### Calculated mean nearest-neighbour distance, transverse speed of sound, formation energy and Young's modulus for crystals of four elements

Here is a table of 14 crystals of four elements with their mean nearest-neighbour distance, transverse speed of sound, formation energy and Young's modulus, all calculated with PET-OMat-S in UPET.

| crystal | mean nearest-neighbour distance (Å) | transverse speed of sound (km/s) | formation energy (eV/atom) | Young's modulus (GPa) |
|---|---|---|---|---|
| K3Zn2HgSb3 (R32) | 3.03 | 1.787 | −0.3606 | 34.97 |
| Cs2Rb2Au7Sn2 (R3m) | 2.99 | 1.138 | −0.3881 | 28.33 |
| Ge2Sn2TeSe3 (Cm) | 2.73 | 1.615 | −0.2938 | 37.31 |
| Co2CuAg3Sn2 (Amm2) | 2.68 | 1.484 | 0.1940 | 57.28 |
| ZrTiSi2Ge2 (P2) | 2.63 | 3.773 | −0.4837 | 198.19 |
| Ti2NbMoSi4 (Pmm2) | 2.61 | 3.111 | −0.3768 | 139.21 |
| GaIn2SbAs2 (Cm) | 2.60 | 2.186 | −0.1931 | 64.53 |
| MgCdGe2As4 (I-4) | 2.52 | 2.355 | −0.1686 | 66.09 |
| Fe2Co2Ni3Pd (Pmm2) | 2.50 | 3.063 | −0.0421 | 203.58 |
| AlInB2Sb4 (Cm) | 2.43 | 2.307 | 0.3721 | 72.39 |
| Co3PtSi3Ge (R3) | 2.37 | 2.742 | −0.4279 | 181.61 |
| CoNi2IrSi8 (C2/m) | 2.34 | 2.627 | −0.4187 | 114.06 |
| Be5Hg2TeS6 (R3m) | 2.21 | 2.596 | −0.5636 | 84.16 |
| Fe6NiPtB8 (C2) | 1.98 | 3.775 | −0.2682 | 308.09 |

On the whole, the transverse speed of sound rises along with the Young's modulus: where the Young's modulus is higher, the transverse speed of sound is usually higher too. The trend does not hold everywhere. Co2CuAg3Sn2 has a higher Young's modulus than K3Zn2HgSb3 (57.28 GPa vs. 34.97 GPa), and still its transverse speed of sound (1.484 km/s) is lower than that of K3Zn2HgSb3 (1.787 km/s). The highest Young's modulus in the table belongs to Fe6NiPtB8 (308.09 GPa), and the lowest to Cs2Rb2Au7Sn2 (28.33 GPa).